Calculated densities of states near the Fermi level of crystals that contain rubidium

The table lists the densities of states near the Fermi level of 7 crystals that contain rubidium, calculated with PBE in Quantum ESPRESSO. All crystal structures had been relaxed with PBEsol before these calculations. The mean atomic mass in the table was obtained from the chemical formula and was not a result of the calculations.

```
crystal    structure  DOS within 0.2 eV of the Fermi level (states/eV per atom)  mean atomic mass (u)
Rb2GaAuH6      Fm-3m                                                       0.15                 44.37
RbW2O6         Fm-3m                                                       0.15                 61.02
RbInCu2O4       Amm2                                                       0.49                 48.92
RbScRu2O6      I-42m                                                       0.59                 42.86
RbScTa2O6      I-42m                                                       0.63                 58.83
RbLi4La       P6/mmm                                                       0.87                 42.02
CsRb          P2_1/m                                                       1.02                109.19
```

The density of states near the Fermi level and the mean atomic mass did not show any consistent trend with respect to each other in this set.